Calculated layer spacing and mean nearest-neighbour distance of sheets that contain molybdenum

The table lists the layer spacing and mean nearest-neighbour distance of 7 sheets that contain molybdenum, calculated with r2SCAN+D3(BJ) in the unnamed code.

```
crystal       form  layer spacing (Å)  mean nearest-neighbour distance (Å)
MoS2      3 layers              6.183                                2.401
TaWMoS6   2 layers              6.066                                2.409
Mo2SeS3   2 layers              6.295                                2.419
MoSeS     2 layers              6.428                                2.440
WMoSe2S2  2 layers              6.345                                2.444
MoTeS     2 layers              6.622                                2.519
WMoTe4    3 layers              7.100                                2.719
```

The mean nearest-neighbour distance is usually larger where the layer spacing is larger. The trend does not hold for MoS2 and TaWMoS6, among others: MoS2 has the larger layer spacing of the two (6.183 Å against 6.066 Å) but a smaller mean nearest-neighbour distance (2.401 Å against 2.409 Å).